Density and shear modulus of crystals of space group Fm-3m that contain oxygen

For this table we took 10 crystals of space group Fm-3m that contain oxygen and ran PBEsol calculations in CP2K 2026.2 to get their density and shear modulus.

```
crystal    density (g/cm³)  shear modulus (GPa)
ZrNbPb2O6             8.24                   54
Ba2TaGaO6             7.85                   92
BaSn2PbO6             7.80                   88
Sr2HfGeO6             7.00                  110
Ba2TiRuO6             6.77                  108
Ba2ZrNbO6             6.42                   95
Ba2ZrTiO6             6.15                  107
Na2TaNbO6             5.65                  117
KLaTi2O6              5.20                  116
Ca2SiGeO6             4.60                  137
```

On the whole, shear modulus and density pulled in opposite directions here. Where the shear modulus was higher, the density was mostly lower. One exception was Sr2HfGeO6 against Ba2ZrNbO6. Sr2HfGeO6 had the higher shear modulus (110 GPa against 95 GPa), yet its density was higher, 7.00 g/cm³ against 6.42 g/cm³.